Volume per atom, formation energy and elastic constant C12 of crystals of space group P3m1

This table gives volume per atom, formation energy and elastic constant C12 for 19 crystals of space group P3m1. The values are not measured. They were calculated with PET-OMat-S, using UPET.

| crystal | volume per atom (Å³) | formation energy (eV/atom) | C12 (GPa) |
|---|---|---|---|
| TiWC2 | 11.8 | 0.042 | 320 |
| ZrHfTi2Re8 | 16.9 | -0.307 | 223 |
| TaVC2 | 12.6 | -0.041 | 206 |
| VWC2 | 12.2 | 0.260 | 189 |
| ZrHfTi2Cr8 | 14.2 | -0.071 | 144 |
| TaNbCrMoC2 | 12.7 | -0.300 | 125 |
| Al3In3PN5 | 14.4 | -0.454 | 84 |
| LaLuS3 | 24.6 | -2.015 | 69 |
| Si12Sn3C | 21.1 | 0.192 | 57 |
| In2Ag2Bi | 25.6 | 0.048 | 53 |
| Mg2Cu4Te3S3 | 23.3 | -0.467 | 50 |
| CdZnS2 | 23.1 | -0.702 | 44 |
| Mg4SiSn3As8 | 27.7 | -0.232 | 41 |
| Zn5CuTe6 | 28.9 | -0.391 | 37 |
| CdGeBiN | 24.3 | 0.352 | 35 |
| Ga2InAs3 | 25.8 | -0.275 | 33 |
| CdSnSbN | 25.7 | 0.353 | 30 |
| Cd5HgTe4Se2 | 34.3 | -0.437 | 30 |
| Ce2AsN | 26.2 | -0.968 | 29 |

The elastic constant C12 is highest for TiWC2, at 320 GPa, and lowest for Ce2AsN, at 29 GPa. In general, the volume per atom is smaller where the elastic constant C12 is higher, although there are exceptions.

Zn5CuTe6 and CdSnSbN do not follow this tendency. Zn5CuTe6 has the higher elastic constant C12 (37 GPa against 30 GPa), but its volume per atom is larger (28.9 Å³ against 25.7 Å³). Averaged over the 3 crystals that contain titanium, the elastic constant C12 is 229 GPa. Averaged over the rest, it is 70 GPa.